Here we collect 19 point defects in crystals that contain arsenic and their maximum shift of a host atom and outward shift of the neighbours. Every value was calculated with MACE-MPA-0, using MACE.

| crystal | crystal structure | defect | max. shift of a host atom (Å) | mean outward shift of neighbours (Å) |
|---|---|---|---|---|
| AlGaSbAs | Pmm2 | Ga-on-Al antisite, cell of 32 atoms | 0.01 | 0.010 |
| Al6GaAs2P5 | R3m | As-on-P antisite (site 1 of 5), cell of 42 atoms | 0.08 | 0.066 |
| Al5As2P3 | R3m | P-on-As antisite (site 2 of 2), cell of 30 atoms | 0.08 | −0.070 |
| Al3Ga3Bi2As4 | Cm | Ga-on-As antisite (site 2 of 2), cell of 48 atoms | 0.11 | −0.029 |
| In2SbAs | R3m | As-on-Sb antisite, cell of 28 atoms | 0.14 | −0.133 |
| Cu3AsS4 | P-43m | As-on-S antisite, cell of 32 atoms | 0.14 | 0.086 |
| AlGa2In2As5 | R3m | Ga-on-In antisite (site 1 of 2), cell of 40 atoms | 0.15 | −0.127 |
| Ga3InSb2As2 | P3m1 | Sb-on-As antisite (next to 3 Ga and 1 In), +1.6% biaxial strain in the (0001) plane, cell of 32 atoms | 0.16 | 0.116 |
| WAs2 | C2/m | As vacancy (8-fold site), cell of 35 atoms | 0.17 | −0.002 |
| Al2GaIn2As5 | R3m | Al-on-In antisite (site 2 of 2), cell of 30 atoms | 0.17 | −0.146 |
| In4AsP3 | Amm2 | In vacancy (next to 1 As and 3 P), cell of 31 atoms | 0.39 | −0.218 |
| Ga6Sb3AsP2 | Pm | Ga vacancy (site 1 of 6), cell of 23 atoms | 0.39 | −0.273 |
| GaInAs2 | R3m | In vacancy, cell of 27 atoms | 0.41 | −0.360 |
| AlInAs2 | R3m | As vacancy (next to 1 Al and 3 In), cell of 27 atoms | 0.58 | −0.470 |
| AlGa3In2As6 | Cm | As vacancy (site 6 of 6), cell of 35 atoms | 0.66 | −0.253 |
| Li6SbAs | R-3m | Li vacancy (next to 1 As, 4 Li and 3 Sb), cell of 31 atoms | 0.79 | −0.322 |
| In3SbAsN | P3m1 | N vacancy, cell of 23 atoms | 0.86 | 0.028 |
| AsP | – | P vacancy (site 2 of 3), sheet, cell of 35 atoms | 1.71 | −0.434 |
| In4SbAs2P | Pm | In vacancy (next to 3 As and 1 Sb), cell of 31 atoms | 2.29 | −0.650 |

The outward shift of the neighbours ranges from −0.650 Å for the In vacancy in In4SbAs2P up to 0.116 Å for the Sb-on-As antisite in Ga3InSb2As2. There is a rough trend that the outward shift of the neighbours is smaller where the maximum shift of a host atom is larger.

The N vacancy in In3SbAsN and the Al-on-In antisite in Al2GaIn2As5 do not follow this. The maximum shift of a host atom of the N vacancy in In3SbAsN is larger (0.86 Å versus 0.17 Å), but its outward shift of the neighbours of 0.028 Å is larger than the −0.146 Å of the Al-on-In antisite in Al2GaIn2As5. The Sb-on-As antisite in Ga3InSb2As2 and the P-on-As antisite in Al5As2P3 also go against the trend: the maximum shift of a host atom of the Sb-on-As antisite in Ga3InSb2As2 is larger (0.16 Å against 0.08 Å), yet its outward shift of the neighbours is larger (0.116 Å against −0.070 Å).